Table of lattice parameter a and density for crystals with the zinc-blende structure

Values of lattice parameter a and density for 9 crystals with the zinc-blende structure. They were calculated in VASP with PBE.

```
crystal   a (Å)  density (g/cm³)
HfW      6.1407             10.4
PtGe     5.6121             10.1
RhC      4.5813              7.9
HgSe     6.2688              7.5
NiO      4.4839              5.5
GaH      4.6884              4.6
SeS      6.0647              3.3
TiAl     6.0194              2.3
LiCl     5.5099              1.7
```

In this table, density and lattice parameter a show no clear relation.